We ran HSE06+D3(BJ) calculations in VASP on 10 point defects in crystals that contain sulfur, and what you see in the table are the resulting gap between filled and empty levels and maximum atomic spin moment. One thing to keep in mind: the structures were relaxed beforehand with a different method, r2SCAN+D3(BJ).

```
crystal   crystal structure                      defect  gap between filled and empty levels (eV)  max. spin moment of an atom (μB)
BiS2                   C2/m   I-doped, cell of 36 atoms                                      1.35                               0.4
Sb2S3                  Pnma  Ge-doped, cell of 40 atoms                                      0.91                               0.3
SnS2              CdI2 type   B-doped, cell of 27 atoms                                      0.37                               0.2
TiS3                 P2_1/m  Bi-doped, cell of 32 atoms                                      0.30                               0.3
MoS2                    R3m   I-doped, cell of 48 atoms                                      0.14                               0.3
GaS                P6_3/mmc  Cd-doped, cell of 32 atoms                                      0.02                               0.1
WS2                P6_3/mmc  Zn-doped, cell of 24 atoms                                      0.00                               0.3
Zr2TiVS8              P-3m1  Se-doped, cell of 36 atoms                                      0.00                               1.5
Ga3Se2S                P3m1   P-doped, cell of 36 atoms                                      0.00                               0.2
TiS2              CdI2 type   V-doped, cell of 27 atoms                                      0.00                               1.4
```

For gap between filled and empty levels and maximum atomic spin moment, there's no clear pattern across the table.